**Calculated maximum atomic spin moment, density and mean nearest-neighbour distance of crystals with the rock-salt structure**

The table below lists the maximum atomic spin moment, density and mean nearest-neighbour distance of 7 crystals with the rock-salt structure, all of which were calculated with LDA in VASP 6.6.1.

| crystal | max. spin moment of an atom (μB) | density (g/cm³) | mean nearest-neighbour distance (Å) |
|---|---|---|---|
| SmBi | 5.34 | 9.3 | 3.179 |
| CeTe | 0.67 | 7.5 | 3.096 |
| GdSb | 6.77 | 8.1 | 3.060 |
| TbAs | 5.80 | 8.4 | 2.847 |
| ErAs | 2.58 | 8.9 | 2.831 |
| GdN | 6.80 | 9.7 | 2.444 |
| CrC | 0.09 | 6.6 | 2.000 |

The mean nearest-neighbour distance ranges from 2.000 Å for CrC, which has the smallest mean nearest-neighbour distance, up to 3.179 Å for SmBi, which has the largest mean nearest-neighbour distance. The density does not follow the mean nearest-neighbour distance in any obvious pattern across this set of crystals.